Calculated density of states near the Fermi level, net spin moment per atom and degree of spin polarisation near the Fermi level of crystals that contain iron

For 7 crystals that contain iron, the density of states near the Fermi level, net spin moment per atom and degree of spin polarisation near the Fermi level were calculated with PBEsol using GPAW and are given below. The crystal structures were relaxed beforehand with LDA. Unlike the other columns, the mean atomic mass comes directly from the formula, not from the calculations.

```
crystal	structure	DOS within 0.2 eV of the Fermi level (states/eV per atom)	mean atomic mass (u)	net moment per atom (μB)	degree of spin polarisation (%)
FeHSe2	Pnnm	0.48	54	0.185	7.3
Fe3NiB2	Fmm2	0.85	41	0.882	15.9
MnFe3	P4/mmm	1.02	56	1.723	43.0
Fe4Si3Pb	R3	0.88	64	0.502	70.9
Fe4Co3Pd	Im-3m	1.04	63	2.042	72.5
LiFeS2	P-3m1	0.85	32	0.243	89.4
MnFe2Si	Heusler	0.98	49	0.752	97.4
```

The highest density of states near the Fermi level belongs to Fe4Co3Pd (1.04 states/eV per atom), the lowest to FeHSe2 (0.48 states/eV per atom). In most cases, the net spin moment per atom is larger where the density of states near the Fermi level is higher. Fe4Si3Pb departs from this trend: its density of states near the Fermi level of 0.88 states/eV per atom exceeds the 0.85 states/eV per atom of Fe3NiB2, yet its net spin moment per atom of 0.502 μB is smaller than the 0.882 μB of Fe3NiB2.